We look at 11 films with (110) faces. Their ionisation energy, band gap and electron affinity were calculated with PBE. The code was Quantum ESPRESSO 7.5.

```
crystal          crystal structure                   film  ionisation energy (eV)  band gap (eV)  electron affinity (eV)
SnS2(110)                    Fd-3m                 10.5 Å                   6.006          0.880                     5.1
Cs2PtI2Br4(110)                  –  8 Å, I at the surface                   5.733          1.017                     4.7
CdF2(110)                 fluorite                  5.8 Å                   7.157          2.630                     4.5
SiGeO4(110)                 C222_1                 10.2 Å                   8.343          3.982                     4.4
LiAgF2(110)                  I-42d                  9.2 Å                   6.237          1.878                     4.4
Sn(110)                    diamond        7.0 Å, H-capped                   4.703          0.692                     4.0
BeSiN2(110)                  I-42d                  8.6 Å                   6.180          2.671                     3.5
Sn4PbTe5(110)               I4/mmm                  6.4 Å                   4.048          0.675                     3.4
TlI(110)                 rock salt                  7.6 Å                   5.204          1.863                     3.3
Lu2Si2O7(110)                 C2/m                  5.3 Å                   6.411          3.658                     2.8
LiZnN(110)            half-Heusler                  7.0 Å                   2.872          0.491                     2.4
```

Band gap and ionisation energy tend to go together. Where the band gap is larger, the ionisation energy is usually higher too. The tendency does not hold for TlI(110) and SnS2(110). The band gap is 1.863 eV for TlI(110) and 0.880 eV for SnS2(110). The ionisation energy is 5.204 eV for TlI(110) and 6.006 eV for SnS2(110), so lower for TlI(110).